Table of Fermi velocities for crystals of space group R-3m

The table below lists the Fermi velocities of 15 crystals of space group R-3m, as I calculated them with PBEsol in FLEUR. For the structures I relied on a prior relaxation with r2SCAN. The mean atomic mass in the table is not a calculated result. It follows from the formula.

```
crystal,mean atomic mass (u),mean Fermi velocity (×10⁵ m/s)
Si3C,24.07,6.938
TiAlN2,25.72,4.996
CoNiO2,37.41,2.088
ZrTiC2,40.78,5.370
Ti2GaC,44.37,4.236
AlCu,45.26,9.435
GaCuS2,49.35,4.204
Sc2PSe,49.96,5.475
ZrNbN2,53.04,8.249
Y2C,63.27,2.153
MgGeSb2,85.11,7.417
InAuO2,85.95,1.889
MgZnTe2,86.22,4.399
CdSnAs2,95.24,7.476
In2TeSe,109.05,7.917
```

The Fermi velocity of AlCu, 9.435 ×10⁵ m/s, is the highest in the table, and that of InAuO2, 1.889 ×10⁵ m/s, is the lowest. There is no clear tendency linking the Fermi velocity with the mean atomic mass among these crystals.